**Project table of films with (110) faces with ionisation energy and electron affinity**

What follows are 14 films with (110) faces with their ionisation energy and electron affinity. Every value comes from our own PBEsol calculations in VASP 6.6.1. Before these calculations, all structures had been relaxed with PBE.

| crystal | crystal structure | film | ionisation energy (eV) | electron affinity (eV) |
|---|---|---|---|---|
| CsH(110) | CsCl type | 21.8 Å | 2.85 | 0.71 |
| AlHO2(110) | Pnma | 6.9 Å | 5.97 | 2.87 |
| AlAgSe2(110) | I-42d | 4.3 Å | 6.18 | 3.62 |
| HfSiO4(110) | I4_1/amd | 7.0 Å | 7.88 | 3.77 |
| TiNiSi(110) | half-Heusler | 7.9 Å | 4.15 | 4.04 |
| RbNaTiF6(110) | F-43m | 12.0 Å | 8.32 | 4.04 |
| InBi(110) | zinc blende | 7.3 Å | 4.21 | 4.17 |
| AgGaS2(110) | I-42d | 6.1 Å | 6.03 | 4.17 |
| SiO2(110) | I-4 | 12.5 Å | 8.12 | 4.40 |
| SiGeO4(110) | C222_1 | 15.2 Å | 8.28 | 4.41 |
| AlP(110) | zinc blende | 11.7 Å | 5.72 | 4.53 |
| GeSe2(110) | I-42d | 10.7 Å | 6.13 | 4.74 |
| CoMoSi(110) | half-Heusler | 7.8 Å | 4.83 | 4.80 |
| Sb4Te3Se3(110) | C2/m | 3.5 Å | 5.05 | 4.92 |

We see no clear connection between the electron affinity and the ionisation energy in these crystals.